Calculated mean nearest-neighbour distance and density for 8 crystals of four elements are given in the table. The calculations used PET-OMat-S as implemented in UPET. The mean atomic mass follows from the formula alone and was not calculated.

| crystal | structure | mean nearest-neighbour distance (Å) | mean atomic mass (u) | density (g/cm³) |
|---|---|---|---|---|
| Ti3Nb2VN6 | Amm2 | 2.129 | 39 | 6.5 |
| Al6CoNiCu2 | P3m1 | 2.431 | 41 | 4.7 |
| Si6GeSnO16 | C2 | 1.647 | 26 | 2.7 |
| Pd3PtIr2Ge3 | Pm | 2.505 | 124 | 13.3 |
| Pd2Ir2Si3Ge | Pm | 2.442 | 94 | 10.3 |
| ScCu2PS2 | I4/mmm | 2.422 | 45 | 4.0 |
| Cu3TeS3Cl | R3m | 2.320 | 56 | 4.6 |
| NaNbCrS4 | P2/m | 2.488 | 42 | 3.4 |

On the whole, the mean atomic mass follows the mean nearest-neighbour distance: where the mean nearest-neighbour distance is larger, the mean atomic mass is usually higher too. An exception is Al6CoNiCu2: its mean nearest-neighbour distance (2.431 Å) is larger than that of Cu3TeS3Cl (2.320 Å), yet its mean atomic mass (41 u) is lower than that of Cu3TeS3Cl (56 u).